## Calculated minimum direct gaps of crystals of space group P-6m2

We ran G0W0@PBE calculations in VASP for 15 crystals of space group P-6m2. The table shows the resulting minimum direct gaps. Geometries were taken from an earlier relaxation with PBEsol. The column with mean atomic mass needs no calculation. The formula fixes it.

```json
[
  {"crystal": "BaLiAs", "mean atomic mass (u)": 73, "minimum direct gap (eV)": 1.1},
  {"crystal": "YHSe", "mean atomic mass (u)": 56, "minimum direct gap (eV)": 3.0},
  {"crystal": "Mg4As2Te", "mean atomic mass (u)": 54, "minimum direct gap (eV)": 1.6},
  {"crystal": "Zn2BrCl3", "mean atomic mass (u)": 53, "minimum direct gap (eV)": 2.8},
  {"crystal": "BaCaO2", "mean atomic mass (u)": 52, "minimum direct gap (eV)": 4.4},
  {"crystal": "Y2GaInO6", "mean atomic mass (u)": 46, "minimum direct gap (eV)": 4.1},
  {"crystal": "HfSiO4", "mean atomic mass (u)": 45, "minimum direct gap (eV)": 7.1},
  {"crystal": "Ca2BrCl3", "mean atomic mass (u)": 44, "minimum direct gap (eV)": 6.7},
  {"crystal": "LaAlO3", "mean atomic mass (u)": 43, "minimum direct gap (eV)": 3.8},
  {"crystal": "AlGaIn2O6", "mean atomic mass (u)": 42, "minimum direct gap (eV)": 3.7},
  {"crystal": "Si3Ge", "mean atomic mass (u)": 39, "minimum direct gap (eV)": 1.3},
  {"crystal": "Mg2BrCl3", "mean atomic mass (u)": 39, "minimum direct gap (eV)": 5.6},
  {"crystal": "Sc3InN4", "mean atomic mass (u)": 38, "minimum direct gap (eV)": 2.0},
  {"crystal": "Sc5GaN6", "mean atomic mass (u)": 32, "minimum direct gap (eV)": 2.4},
  {"crystal": "LiScS2", "mean atomic mass (u)": 29, "minimum direct gap (eV)": 2.5}
]
```

Across the table, the minimum direct gap ranges from 1.1 eV for BaLiAs to 7.1 eV for HfSiO4. Knowing the mean atomic mass of a crystal here does not tell much about its minimum direct gap. Crystals that contain chlorine (3 of them) average 5.0 eV in minimum direct gap, the rest 3.1 eV.